Calculated change in volume per atom, substitution energy and distance to the site's neighbours for hafnium-doped crystals

Below, the table shows the change in volume per atom, substitution energy and distance to the site's neighbours of 15 hafnium-doped crystals, as we calculate them with PET-OMat-S in UPET 0.3.1.

```
crystal    crystal structure                      defect  change in volume (%)  substitution energy (eV)  mean distance to neighbours (Å)
Ac3In               P6_3/mmc  Hf-doped, cell of 24 atoms                 -2.32                     1.244                            3.662
La2TiZnO6                R-3  Hf-doped, cell of 30 atoms                  0.58                     1.113                            2.098
YC2                   I4/mmm  Hf-doped, cell of 24 atoms                 -3.15                     1.082                            2.514
ThCr2Si2              I4/mmm  Hf-doped, cell of 25 atoms                 -2.96                     0.836                            3.164
Ti                       hcp  Hf-doped, cell of 36 atoms                  0.71                     0.174                            2.947
ZrTiSi4                 F222  Hf-doped, cell of 36 atoms                 -0.29                     0.166                            2.770
Ti3CN2                  Immm  Hf-doped, cell of 30 atoms                  1.74                     0.066                            2.193
Zr3CN                    R-3  Hf-doped, cell of 30 atoms                 -0.22                    -0.014                            2.287
Zr2TiN3                 P2/m  Hf-doped, cell of 24 atoms                 -0.21                    -0.023                            2.260
Ti7Nb3Si6              P-62m  Hf-doped, cell of 32 atoms                  0.81                    -0.077                            3.048
Ta3Au                  Pm-3n  Hf-doped, cell of 32 atoms                  0.51                    -0.221                            3.068
ZrO2                  rutile  Hf-doped, cell of 24 atoms                 -0.37                    -0.388                            2.100
ZrTiO4                 I-4m2  Hf-doped, cell of 30 atoms                 -0.31                    -0.395                            2.072
Mo                       bcc  Hf-doped, cell of 32 atoms                  0.81                    -0.434                            2.791
YMg2B6                  Cmmm  Hf-doped, cell of 36 atoms                 -1.97                    -1.229                            2.533
```

For this set of crystals, knowing the change in volume per atom tells us little about the substitution energy. The change in volume per atom ranges from -3.15 % for Hf-doped YC2 up to 1.74 % for Hf-doped Ti3CN2. The mean change in volume per atom is 0.43 % for the 7 crystals that contain titanium, compared with -1.21 % for the rest of the table.

The defect energies assume neutral defects and atoms exchanged with the pure elements.